### Results for films that contain indium: work function and density of states near the Fermi level

This table gives calculated values of the work function and density of states near the Fermi level for 8 films that contain indium. All values come from PBEsol calculations run in GPAW 26.7.0.

\begin{tabular}{lrrrr}
\hline
crystal & crystal structure & film & work function (eV) & DOS within 0.2 eV of the Fermi level (states/eV per atom) \\
\hline
Zr2InNi2(100) & P4/mbm & 10.7 Å & 3.7 & 0.912 \\
Sc3Ta3AlGa3In2(110) & – & 7 Å, In at the surface & 4.2 & 0.895 \\
InAg2Sn(010) & – & 10 Å, In at the surface & 4.2 & 0.387 \\
In2BSb3(100) & Imm2 & 6.3 Å & 4.6 & 0.252 \\
CaIn(100) & I4/mmm & 10.9 Å & 4.0 & 0.636 \\
InNi(10-10) & – & 8 Å, In at the surface & 4.2 & 0.668 \\
Zn2GaInNi4(110) & – & 8 Å, In at the surface & 4.5 & 0.551 \\
Sc2InNiPd(100) & – & 7 Å, Pd at the surface & 3.5 & 0.700 \\
\hline
\end{tabular}

On the whole, the density of states near the Fermi level falls as the work function rises: where the work function is larger, the density of states near the Fermi level is mostly lower. One exception is Sc3Ta3AlGa3In2(110), whose work function of 4.2 eV is larger than the 4.0 eV of CaIn(100), whilst its density of states near the Fermi level, 0.895 states/eV per atom, is higher than 0.636 states/eV per atom. With 4.6 eV, the work function of In2BSb3(100) is the largest in this table. The work function of Sc2InNiPd(100), 3.5 eV, is the smallest.